# Density of states near the Fermi level, density and volume per atom across crystals that contain palladium

Here are calculated density of states near the Fermi level, density and volume per atom for 10 crystals that contain palladium. The calculations were done with mBEEF in VASP. The mean atomic mass column comes from the chemical formula alone.

<table>
<tr><th>crystal</th><th>DOS within 0.2 eV of the Fermi level (states/eV per atom)</th><th>density (g/cm³)</th><th>volume per atom (Å³)</th><th>mean atomic mass (u)</th></tr>
<tr><td>TaPd (P4/nmm)</td><td>0.5</td><td>14.90</td><td>16.010</td><td>144</td></tr>
<tr><td>In2Au2Pd (P-3m1)</td><td>0.4</td><td>12.07</td><td>20.091</td><td>146</td></tr>
<tr><td>InPd3 (Cu3Au type)</td><td>0.8</td><td>11.39</td><td>15.814</td><td>109</td></tr>
<tr><td>AgPd (Pmmn)</td><td>0.5</td><td>11.11</td><td>16.021</td><td>107</td></tr>
<tr><td>Cu3Pd (P6_3/mmc)</td><td>0.3</td><td>10.05</td><td>12.266</td><td>74</td></tr>
<tr><td>PdGe (Pnma)</td><td>0.2</td><td>9.44</td><td>15.756</td><td>90</td></tr>
<tr><td>PdGe (NiAs type)</td><td>0.4</td><td>9.04</td><td>16.442</td><td>90</td></tr>
<tr><td>Ti2MnAl2FePd2 (P-4m2)</td><td>0.2</td><td>7.25</td><td>13.547</td><td>59</td></tr>
<tr><td>PdGe (zinc blende)</td><td>0.5</td><td>6.89</td><td>21.591</td><td>90</td></tr>
<tr><td>Al3Pd2 (P-3m1)</td><td>0.2</td><td>6.23</td><td>15.658</td><td>59</td></tr>
</table>

On the whole, density rises with mean atomic mass in this table, with some exceptions. One exception is PdGe (NiAs type): its mean atomic mass is higher than that of Cu3Pd (90 u against 74 u), yet its density is lower (9.04 g/cm³ against 10.05 g/cm³). Although the atoms of PdGe (NiAs type) are heavier than those of Cu3Pd, PdGe (NiAs type) has the lower density, because its volume per atom is larger (16.442 Å³ against 12.266 Å³). Since density is mean atomic mass divided by volume per atom, this fully accounts for it. Density ranges from 6.23 g/cm³ for Al3Pd2 up to 14.90 g/cm³ for TaPd.